The mean nearest-neighbour distance, density and formation energy of crystals that contain sulfur

We calculated the mean nearest-neighbour distance, density and formation energy of 20 crystals that contain sulfur using PET-OMat-S as implemented in UPET. The table below collects the values. The mean atomic mass in the table was not a result of the calculations. It followed directly from the chemical formula.

```
crystal	structure	mean nearest-neighbour distance (Å)	mean atomic mass (u)	density (g/cm³)	formation energy (eV/atom)
CuS2	Pa-3	2.17	42.56	4.3	-0.1025
HgPbS2	I4/mcm	2.77	117.98	8.3	-0.1774
InAu2BS4	I-4	2.17	80.98	6.6	-0.1989
ZnHg3S4	P-43m	2.46	99.42	6.6	-0.2858
Sn3SeS2	P2/m	2.94	83.20	5.3	-0.4217
Zn3Hg2TeSe2S2	Pm	2.48	94.70	6.0	-0.4329
Pb5Se3S2	R-3m	3.06	133.70	7.7	-0.5584
TiPt2SnS8	C2/m	2.43	67.77	5.2	-0.5654
Zn2CdHgS4	P3m1	2.43	71.50	5.1	-0.5663
BaSnS3	R3m	2.87	70.44	4.4	-0.6879
KCoS2	C2/c	2.44	40.54	2.8	-0.6918
Zn2SeS	Cm	2.40	60.45	4.6	-0.7532
Zn8SeS7	P3m1	2.36	51.65	4.2	-0.8010
CaS3	Pmm2	2.50	34.06	2.6	-0.8143
Ba3Sr3Ge2S2	P-4m2	3.08	88.42	3.8	-0.8378
Ti3S2	R32	2.41	41.54	4.1	-0.9293
LiTaS3	R3c	2.37	56.81	4.8	-0.9685
Mg4Te2SeS	Pm	2.59	57.93	3.3	-1.0892
CaGa2S4	Cccm	2.40	43.97	3.2	-1.1071
ZrHfS4	P-4m2	2.52	66.33	5.3	-1.3277
```

Among these crystals, HgPbS2 had the highest density, at 8.3 g/cm³, and CaS3 the lowest, at 2.6 g/cm³. The mean atomic mass and the density tended to go up together in this table. The tendency did not hold for Ba3Sr3Ge2S2 and LiTaS3. Although Ba3Sr3Ge2S2 had the higher mean atomic mass, 88.42 u against 56.81 u, its density was lower (3.8 g/cm³ against 4.8 g/cm³). At first sight Ba3Sr3Ge2S2 might have been expected to be the denser material, since its atoms were heavier. Each of them, however, occupied 38.9 Å³ against 19.5 Å³ in LiTaS3. With density equal to mean atomic mass over volume per atom, that tipped the balance toward LiTaS3. Calculations of this kind did not show whether all of these crystals could actually be made, and some of them existed only on paper.